## Sheets that contain selenium: computed minimum direct gap and interlayer binding energy

The minimum direct gap and interlayer binding energy of 9 sheets that contain selenium, calculated at the LDA level with GPAW 26.7.0, are listed in the table.

```
crystal                             form  minimum direct gap (eV)  binding energy of the two layers (J/m²)
BiAsTeSe2           parallel, Te over Bi                    0.541                                    0.233
Bi2Te2Se            parallel, Te over Bi                    0.588                                    0.223
GeSe       turned 180°, Ge over a hollow                    1.652                                    0.216
WSe2          parallel, Se over a hollow                    1.665                                    0.201
WSeS           parallel, S over a hollow                    1.198                                    0.190
InSe       turned 180°, Se over a hollow                    1.081                                    0.173
GaInSe2             parallel, Se over In                    1.141                                    0.161
Ga2SeS               parallel, S over Ga                    1.802                                    0.144
GaSe                parallel, Se over Se                    1.834                                    0.066
```

The interlayer binding energies range from 0.066 J/m² for GaSe to 0.233 J/m² for BiAsTeSe2. A higher interlayer binding energy is generally accompanied by a smaller minimum direct gap, although the trend is not strict.

One counterexample is found in GeSe, whose interlayer binding energy is higher than that of InSe (0.216 J/m² against 0.173 J/m²) while its minimum direct gap is larger (1.652 eV against 1.081 eV). When the crystals are divided according to whether they contain gallium, mean interlayer binding energies of 0.124 J/m² (for the 3 that do) and 0.206 J/m² (for the others) are obtained.